Listed here are 11 films with (10-10) faces with their density of states near the Fermi level, net spin moment per atom and work function. I obtained every value from PBE calculations run in SIESTA 5.4.2. The geometries come from a prior relaxation with PBEsol.

```
crystal         crystal structure                     film  DOS within 0.2 eV of the Fermi level (states/eV per atom)  net moment per atom (μB)  work function (eV)
CrPtTe4(10-10)              P-3m1                   13.7 Å                                                        0.5                     0.444                 5.0
Co2Cu(10-10)                P-3m1                   10.7 Å                                                        0.9                     1.110                 4.2
Zr3Ti(10-10)                    –  11 Å, Ti at the surface                                                        1.5                     0.338                 3.3
AlCo(10-10)                  R-3m                    4.6 Å                                                        0.7                     0.411                 4.0
FeNi(10-10)                  R-3m                    5.7 Å                                                        1.1                     1.769                 4.2
MnCrTe2(10-10)              P-3m1                   14.2 Å                                                        0.5                     1.877                 4.4
CrFeTe2(10-10)              P-3m1                    6.9 Å                                                        0.9                     1.343                 4.3
MnCoS2(10-10)               P-3m1                    5.7 Å                                                        0.7                     0.345                 5.0
FeSb(10-10)             NiAs type                   10.3 Å                                                        1.2                     0.827                 4.4
FeCo(10-10)                  R-3m                    5.7 Å                                                        1.0                     2.241                 4.2
CoPd(10-10)                  R-3m                    3.8 Å                                                        1.4                     1.187                 4.5
```

For these crystals, density of states near the Fermi level and net spin moment per atom appear unrelated. The net spin moment per atom ranges from 0.338 μB for Zr3Ti(10-10) to 2.241 μB for FeCo(10-10). Taking only the 4 crystals that contain iron, the mean net spin moment per atom is 1.545 μB, compared with 0.816 μB for all other entries.